### Ionisation energy and electron affinity of selected films that contain oxygen

Calculation setup: PBEsol, code CP2K. The table gives ionisation energy and electron affinity for 8 films that contain oxygen. All calculations use structures relaxed previously with PBE.

<table>
<tr><th>crystal</th><th>crystal structure</th><th>film</th><th>ionisation energy (eV)</th><th>electron affinity (eV)</th></tr>
<tr><td>ZrO2(100)</td><td>P4_2/nmc</td><td>9.1 Å</td><td>5.10</td><td>2.2</td></tr>
<tr><td>LaCuSeO(100)</td><td>P4/nmm</td><td>6.1 Å</td><td>3.33</td><td>2.3</td></tr>
<tr><td>LuTaO4(001)</td><td>P2/c</td><td>10.5 Å</td><td>6.60</td><td>3.1</td></tr>
<tr><td>MgSiO3(100)</td><td>C2/m</td><td>12.6 Å</td><td>7.73</td><td>3.4</td></tr>
<tr><td>SiGeO4(010)</td><td>Cc</td><td>4.4 Å</td><td>8.33</td><td>4.3</td></tr>
<tr><td>ZnSnO3(0001)</td><td>R-3</td><td>14.3 Å</td><td>7.04</td><td>5.5</td></tr>
<tr><td>In2O3(10-11)</td><td>R-3c</td><td>6.9 Å</td><td>8.03</td><td>6.5</td></tr>
<tr><td>LiBiO3(11-20)</td><td>R-3c</td><td>10.9 Å</td><td>7.52</td><td>7.5</td></tr>
</table>

Crystals with a larger electron affinity tend to have a higher ionisation energy as well, though not without exceptions. Compare LiBiO3(11-20) with SiGeO4(010): electron affinity 7.5 eV against 4.3 eV, so LiBiO3(11-20) has the larger electron affinity. Its ionisation energy, 7.52 eV, is still lower than the 8.33 eV of SiGeO4(010).

A further exception is ZnSnO3(0001) against MgSiO3(100). ZnSnO3(0001) has 5.5 eV for electron affinity and MgSiO3(100) has 3.4 eV, so ZnSnO3(0001) has the larger electron affinity, while the ionisation energy of ZnSnO3(0001) (7.04 eV) is lower than that of MgSiO3(100) (7.73 eV). Of all entries, LiBiO3(11-20) has the largest electron affinity, at 7.5 eV. ZrO2(100) has the smallest, at 2.2 eV.